Calculations with PET-OMat-S, run in UPET, provide the change in volume per atom and distance to the site's neighbours of the 11 point defects in crystals that contain aluminium below.

| crystal | crystal structure | defect | change in volume (%) | mean distance to neighbours (Å) |
|---|---|---|---|---|
| Ti3Al2W3C4 | P-3m1 | 11.1% Zr | 1.56 | 2.271 |
| YAl2N3 | Cmc2_1 | 25% Zn | 2.76 | 2.045 |
| AlGaIn2Sb4 | P-4m2 | 25% Sn | 0.41 | 2.826 |
| Li5Al4 | P-3m1 | Zn-doped, cell of 36 atoms | -0.71 | 2.888 |
| Al2CoNi | Heusler | Ag-doped, cell of 32 atoms | 2.41 | 2.606 |
| Ta4AlC3 | P6_3/mmc | 12.5% Ti | -0.90 | 2.211 |
| TaAlRu2 | P4/mmm | Sn-doped, cell of 32 atoms | 1.44 | 2.723 |
| TaNbAl6 | C2/m | Sn-doped, cell of 24 atoms | 1.81 | 2.908 |
| Zr2AlRh4Pb | R-3m | Nb-doped, cell of 32 atoms | -0.27 | 2.681 |
| AlPt3 | I4/mcm | Si-doped, cell of 32 atoms | -0.03 | 2.767 |
| AlGaIn2O6 | P-6m2 | Pb-doped, cell of 40 atoms | 1.57 | 2.321 |

The table reveals no clear link between the distance to the site's neighbours and the change in volume per atom. The change in volume per atom ranges from -0.90 % for Ta4AlC3 with 12.5% Ti to 2.76 % for YAl2N3 with 25% Zn. A similar distance to the site's neighbours does not mean a similar change in volume per atom: Zn-doped Li5Al4 has 2.888 Å and -0.71 %, Sn-doped TaNbAl6 has 2.908 Å and 1.81 %.